**Crystals of space group P6_422: elastic constant C11, lattice parameter c and Young's modulus**

Below are the elastic constant C11, lattice parameter c and Young's modulus for 7 crystals of space group P6_422, calculated with PBE as implemented in the unnamed code.

| crystal | C11 (GPa) | c (Å) | Young's modulus (GPa) |
|---|---|---|---|
| WPb2 | 116.64 | 7.6273 | 82.44 |
| WSn2 | 214.59 | 7.5229 | 169.13 |
| HfSi2 | 286.47 | 6.8620 | 250.07 |
| NbSi2 | 348.00 | 6.6112 | 334.11 |
| TaSi2 | 357.12 | 6.5942 | 341.81 |
| VSi2 | 366.27 | 6.3632 | 347.02 |
| WSi2 | 423.47 | 6.6457 | 363.24 |

Looking at the Young's modulus, the extremes are WSi2 at 363.24 GPa and WPb2 at 82.44 GPa. The ranking by Young's modulus and the ranking by elastic constant C11 are identical here. Taking only the 3 crystals that contain tungsten, the average Young's modulus is 204.94 GPa, compared with 318.25 GPa for those that do not.